**Results for crystals of three elements: effective hole mass and minimum direct gap**

The table lists effective hole mass and minimum direct gap for 6 crystals of three elements, calculated with PBE in VASP 6.6.1. Structure relaxation precedes these calculations and uses rev-vdW-DF2.

```
crystal    structure  hole mass (mₑ)  minimum direct gap (eV)
Sc4GeTe7       P-3m1            0.39                    0.999
Sc2Ge2Te5      P-3m1            0.62                    0.794
GeBi2Te4         R3m            0.30                    0.375
Sc2Ge2Se5      P-3m1            0.75                    0.765
MgSnS2          P4mm            0.74                    1.299
Y2Ge2Te5       P-3m1            0.56                    0.932
```

No clear trend links effective hole mass to minimum direct gap in this table. Compare Sc2Ge2Se5 and MgSnS2. Their effective hole masses nearly match at 0.75 mₑ and 0.74 mₑ, while their minimum direct gaps stand clearly apart at 0.765 eV and 1.299 eV. The minimum direct gap ranges from 0.375 eV for GeBi2Te4 to 1.299 eV for MgSnS2.